### Point defects in crystals that contain oxygen: calculated defect formation energy and gap between filled and empty levels

We consider 13 point defects in crystals that contain oxygen. Their defect formation energy and gap between filled and empty levels were calculated at the PBE level with CP2K and are listed in the table.

| crystal | crystal structure | defect | defect formation energy (eV) | gap between filled and empty levels (eV) |
|---|---|---|---|---|
| ZrHf3O8 | I-42m | Hf vacancy (site 1 of 2), cell of 23 atoms | 14.3 | 3.260 |
| Zr2HfTiO8 | I-4 | Zr vacancy (4-fold site), cell of 23 atoms | 13.8 | 2.984 |
| BaZrO3 | cubic perovskite | Ba-on-Zr antisite, cell of 40 atoms | 10.3 | 0.000 |
| LuYTa2O8 | C2 | Y interstitial, cell of 25 atoms | 3.7 | 0.000 |
| Zr2SiGeO8 | I-4 | O vacancy (next to 1 Ge), cell of 23 atoms | 3.4 | 2.882 |
| CsAgO | I4/mmm | O vacancy, cell of 35 atoms | 2.5 | 1.317 |
| Ga4GeO8 | C2/m | Ge-on-Ga antisite (4-fold site), cell of 26 atoms | 2.2 | 0.000 |
| ZrHf2TiO8 | C2/m | Ti-on-Hf antisite, cell of 36 atoms | 1.7 | 2.457 |
| AlInCu2O4 | R-3m | Cu vacancy, cell of 31 atoms | 0.9 | 0.000 |
| TiO2 | C2/m | O vacancy (site 4 of 4), cell of 35 atoms | 0.5 | 0.476 |
| Li3Zn2SbO6 | C2/m | Li-on-Zn antisite, cell of 36 atoms | 0.2 | 0.000 |
| MgZnO2 | P3m1 | Mg-on-Zn antisite (site 2 of 2), cell of 32 atoms | -2.2 | 1.722 |
| SiGeO4 | Pc | Si-on-Ge antisite, cell of 24 atoms | -3.4 | 4.459 |

The data give no clear sign that the defect formation energy depends on the gap between filled and empty levels. The 3 crystals that contain hafnium have a mean gap between filled and empty levels of 2.900 eV, the others one of 1.086 eV.

The defects are neutral, and their energies are given for atoms exchanged with the pure elements.